Each of the 8 films that contain arsenic in the table was calculated with MS2 in VASP, and the table gives the resulting minimum direct gap, electron affinity and ionisation energy. The crystal structures used here had been relaxed beforehand with PBE.

| crystal | crystal structure | film | minimum direct gap (eV) | electron affinity (eV) | ionisation energy (eV) |
|---|---|---|---|---|---|
| CaCd2As2(11-20) | P-3m1 | 4.5 Å | 1.2 | 3.57 | 4.755 |
| Al2GaSbAs2(010) | – | 12 Å, Sb at the surface | 1.2 | 4.03 | 4.830 |
| In3AsP2(010) | Imm2 | 19.2 Å | 0.9 | 4.32 | 5.185 |
| AlGaIn2As4(010) | Cm | 10.5 Å | 1.1 | 4.14 | 5.198 |
| AlGa2As3(11-20) | P3m1 | 8.1 Å | 1.6 | 4.03 | 5.328 |
| Al2GaAs3(010) | – | 12 Å, As at the surface | 1.9 | 4.08 | 5.398 |
| Al2GaAs2P(010) | – | 12 Å, P at the surface | 1.9 | 4.15 | 5.473 |
| Al5As4P(11-20) | R3m | 4.0 Å | 2.4 | 3.64 | 5.998 |

Among these crystals, Al5As4P(11-20) has the largest minimum direct gap, 2.4 eV, and In3AsP2(010) has the smallest, 0.9 eV. On the whole, ionisation energy and minimum direct gap rise together in this table: where the ionisation energy is higher, the minimum direct gap is mostly larger too. The comparison of In3AsP2(010) with CaCd2As2(11-20) runs against the tendency: the ionisation energy of In3AsP2(010) is higher (5.185 eV against 4.755 eV), whereas its minimum direct gap is smaller (0.9 eV against 1.2 eV).